### Calculated mean nearest-neighbour distance and surface energy of films that contain antimony

For 11 films that contain antimony, the mean nearest-neighbour distance and surface energy given in the table were obtained from PET-MAD-S 1.6 calculations performed with UPET.

\begin{tabular}{lrrrr}
\hline
crystal & crystal structure & film & mean nearest-neighbour distance (Å) & surface energy (J/m²) \\
\hline
InSb(100) & I-4m2 & 11.6 Å & 3.01 & 0.34 \\
BaCd2Sb2(10-11) & P-3m1 & 3.7 Å & 2.95 & 0.37 \\
BiSb(001) & P2/c & 9.6 Å & 2.91 & 0.38 \\
GaSb(100) & I-4m2 & 10.9 Å & 2.86 & 0.35 \\
YPtSb(110) & half-Heusler & 13.8 Å & 2.78 & 1.20 \\
AlGa2In2Sb5(11-20) & R3m & 9.0 Å & 2.70 & 0.51 \\
CaGa2Sb2(11-20) & R-3m & 8.7 Å & 2.67 & 0.72 \\
Al3Ga2Sb5(11-20) & R3m & 8.7 Å & 2.65 & 0.63 \\
Zr2Rh2BiSb(11-20) & R3m & 4.5 Å & 2.56 & 1.50 \\
In2BSb3(100) & Imm2 & 6.3 Å & 2.46 & 0.49 \\
CoSbS(100) & Pmn2\_1 & 9.0 Å & 2.25 & 1.13 \\
\hline
\end{tabular}

Across the table, the surface energy generally runs opposite to the mean nearest-neighbour distance: where the mean nearest-neighbour distance is larger, the surface energy is usually lower. For YPtSb(110) and In2BSb3(100) the tendency does not hold. With 2.78 Å, the mean nearest-neighbour distance of YPtSb(110) is larger than the 2.46 Å of In2BSb3(100), yet its surface energy, 1.20 J/m², is higher than 0.49 J/m². Among the crystals in the table, Zr2Rh2BiSb(11-20) has the highest surface energy (1.50 J/m²), whereas InSb(100) has the lowest (0.34 J/m²).